### Point defects in crystals that contain copper: maximum shift of a host atom and density of states near the Fermi level

The table lists the maximum shift of a host atom and density of states near the Fermi level of 15 point defects in crystals that contain copper, calculated with r2SCAN in the unnamed plane-wave code.

| crystal | crystal structure | defect | max. shift of a host atom (Å) | DOS within 0.4 eV of the Fermi level (states/eV per atom) |
|---|---|---|---|---|
| LaCu2Ge2 | I4/mmm | H interstitial, cell of 26 atoms | 0.14 | 0.23 |
| MgAl2Cu | Cmcm | Al interstitial, cell of 33 atoms | 2.63 | 0.24 |
| ZnCuAgPt | Pmm2 | Zn vacancy, cell of 31 atoms | 0.12 | 0.32 |
| CuSn | NiAs type | Sn vacancy, cell of 31 atoms | 0.10 | 0.33 |
| CuAu5Sn6 | P-3m1 | Au vacancy (site 2 of 3), cell of 35 atoms | 0.15 | 0.33 |
| Cu2AuPd6Sn3 | Pmmm | Cu-on-Sn antisite (next to 2 Au, 2 Cu and 8 Pd), cell of 24 atoms | 0.20 | 0.33 |
| CuAuSn2 | P3m1 | Cu-on-Sn antisite (site 4 of 6), cell of 36 atoms | 0.11 | 0.34 |
| Al7Cu | P2/m | Al vacancy (site 1 of 5), cell of 31 atoms | 0.27 | 0.36 |
| Cu3SbSe4 | I-42m | Sb-on-Cu antisite (site 1 of 2), cell of 32 atoms | 0.38 | 0.37 |
| CuPd2Sn | P4/mmm | Sn-on-Pd antisite, cell of 32 atoms | 0.20 | 0.42 |
| TaAlCu2 | P4/mmm | Al-on-Cu antisite, cell of 32 atoms | 0.09 | 0.42 |
| Ba2LuCu3O6 | P4/mmm | Cu vacancy (4-fold site), cell of 47 atoms | 0.13 | 0.42 |
| Hf2Cu | I4/mmm | H interstitial, −0.8% biaxial strain in the (001) plane, cell of 28 atoms | 0.12 | 0.50 |
| ThCu2 | P6/mmm | Ar interstitial, cell of 37 atoms | 1.55 | 0.66 |
| Y3ScCu4 | Im-3m | Sc vacancy, cell of 31 atoms | 0.28 | 0.68 |

The density of states near the Fermi level and the maximum shift of a host atom show no clear relation in this table. A mean maximum shift of a host atom of 1.00 Å is found for the 3 crystals that contain aluminium, and one of 0.29 Å for the others.